**Maximum atomic spin moment and mean nearest-neighbour distance of crystals that contain germanium**

The table lists the maximum atomic spin moment and mean nearest-neighbour distance of 8 crystals that contain germanium, calculated with PBEsol in VASP. Mean atomic masses were taken from the formulas and did not come from the calculations.

```
crystal   structure  max. spin moment of an atom (μB)  mean atomic mass (u)  mean nearest-neighbour distance (Å)
MnGeTeSe        R3m                              4.11                  83.5                                2.752
Fe3Ge         Fm-3m                              2.52                  60.0                                2.440
CrGe2Se3       Immm                              3.57                  72.4                                2.673
SrEuGe4       I-4m2                              6.52                  88.4                                2.693
InCo2Ge     Heusler                              0.68                  76.3                                2.585
EuPdGe3        I4mm                              6.51                  95.3                                2.608
Cr3GeP      P-42_1m                              1.70                  51.9                                2.272
Mn3GeC        Pm-3m                              0.97                  49.9                                2.028
```

As a tendency, the mean atomic mass was higher for crystals with a larger maximum atomic spin moment. Fe3Ge and InCo2Ge did not follow this tendency. Fe3Ge had the larger maximum atomic spin moment of the two (2.52 μB against 0.68 μB), but its mean atomic mass of 60.0 u was lower than the 76.3 u of InCo2Ge.